Elastic constant C11, Young's modulus, minimum optical phonon frequency and elastic constant C12 of crystals of space group R-3

The table below lists 8 crystals of space group R-3 with their elastic constant C11, Young's modulus, minimum optical phonon frequency and elastic constant C12, all calculated with MACE-MPA-0 in MACE.

| crystal | C11 (GPa) | Young's modulus (GPa) | min. optical phonon at Γ (cm⁻¹) | C12 (GPa) |
|---|---|---|---|---|
| La2CoNiTe6 | 100.9 | 50 | 52.29 | 60.4 |
| Ni5CuSe6 | 133.8 | 56 | 59.10 | 99.2 |
| La2CoNiSe6 | 108.2 | 49 | 64.28 | 76.1 |
| LaScB2O6 | 235.3 | 125 | 74.32 | 103.1 |
| La2CoNiS6 | 131.7 | 59 | 81.34 | 98.4 |
| MgNi4S6 | 144.4 | 76 | 82.74 | 80.3 |
| AlIn2RuO6 | 290.9 | 161 | 101.25 | 154.1 |
| HfCdB2O6 | 259.7 | 147 | 115.81 | 99.7 |

Crystals with a higher Young's modulus mostly have a higher elastic constant C11 as well, although this is a tendency rather than a strict rule. Compare La2CoNiTe6 with La2CoNiSe6. Although the Young's modulus of La2CoNiTe6 (50 GPa) is higher than that of La2CoNiSe6 (49 GPa), the elastic constant C11 of La2CoNiTe6 (100.9 GPa) is lower than that of La2CoNiSe6 (108.2 GPa). If we separate out the 3 crystals that contain oxygen, their elastic constant C11 averages 262.0 GPa. For the rest, the average is 123.8 GPa. The elastic constant C11 ranges from 100.9 GPa for La2CoNiTe6 up to 290.9 GPa for AlIn2RuO6. Consider La2CoNiS6 131.7 GPa, La2CoNiSe6 108.2 GPa, La2CoNiTe6 100.9 GPa. Here a single element is replaced by the one below it in the same group, and each time the elastic constant C11 decreases.